Minimum direct gap, layer spacing and electron affinity computed for sheets that contain selenium

The table lists the minimum direct gap, layer spacing and electron affinity of 6 sheets that contain selenium, as calculated with r2SCAN+D4 in VASP.

| crystal | form | minimum direct gap (eV) | layer spacing (Å) | electron affinity (eV) |
|---|---|---|---|---|
| Sb2Se3 | 2 layers | 0.5 | 9.73 | 4.856 |
| Bi2Sb2Te3Se3 | 2 layers | 0.6 | 10.11 | 4.610 |
| Sb2TeSe2 | 2 layers | 0.8 | 9.91 | 4.636 |
| InSe | 2 layers | 1.5 | 8.51 | 4.423 |
| GaSe | 2 layers | 2.0 | 7.95 | 3.697 |
| AlSe | 4 layers | 2.6 | 5.70 | 3.458 |

The largest minimum direct gap in the table is found for AlSe (2.6 eV), the smallest for Sb2Se3 (0.5 eV). Where the minimum direct gap is larger, the electron affinity is usually smaller. An exception is Sb2TeSe2: its minimum direct gap is larger than that of Bi2Sb2Te3Se3 (0.8 eV against 0.6 eV), yet its electron affinity is larger (4.636 eV against 4.610 eV). For the 3 crystals that contain antimony, the minimum direct gap averages 0.6 eV. The remaining crystals average 2.0 eV.